**Minimum direct gaps in crystals of two elements from calculations**

For 11 crystals of two elements, the minimum direct gaps were calculated with LDA. The calculations were done in Elk. The table shows the results. The structures used here come from an earlier relaxation with r2SCAN. The mean atomic mass column was not calculated. It comes from the formula of each crystal.

```json
[
  {"crystal": "PbSe", "structure": "P6_3/mmc", "minimum direct gap (eV)": 1.0, "mean atomic mass (u)": 143},
  {"crystal": "PbSe", "structure": "rock salt", "minimum direct gap (eV)": 0.3, "mean atomic mass (u)": 143},
  {"crystal": "Cs2O", "structure": "Pnnm", "minimum direct gap (eV)": 1.0, "mean atomic mass (u)": 94},
  {"crystal": "SnS2", "structure": "Fd-3m", "minimum direct gap (eV)": 1.1, "mean atomic mass (u)": 61},
  {"crystal": "Li3Bi", "structure": "Fm-3m", "minimum direct gap (eV)": 1.0, "mean atomic mass (u)": 57},
  {"crystal": "SrO", "structure": "rock salt", "minimum direct gap (eV)": 3.2, "mean atomic mass (u)": 52},
  {"crystal": "SrO", "structure": "P6_3/mmc", "minimum direct gap (eV)": 2.5, "mean atomic mass (u)": 52},
  {"crystal": "Si3Ge", "structure": "P-4m2", "minimum direct gap (eV)": 0.5, "mean atomic mass (u)": 39},
  {"crystal": "NaCl", "structure": "rock salt", "minimum direct gap (eV)": 4.8, "mean atomic mass (u)": 29},
  {"crystal": "CaF2", "structure": "rutile", "minimum direct gap (eV)": 6.5, "mean atomic mass (u)": 26},
  {"crystal": "CaF2", "structure": "fluorite", "minimum direct gap (eV)": 7.2, "mean atomic mass (u)": 26}
]
```

Crystals with a higher mean atomic mass tend to have a smaller minimum direct gap. This is a general trend and not a strict rule. The trend does not hold for SnS2 and Si3Ge. SnS2 has a mean atomic mass of 61 u, while Si3Ge has 39 u. However, SnS2 has a minimum direct gap of 1.1 eV, which is larger than the 0.5 eV of Si3Ge. The table spans values of the minimum direct gap from 0.3 eV to 7.2 eV. The top value is found for CaF2 (fluorite). The bottom value is found for PbSe (rock salt).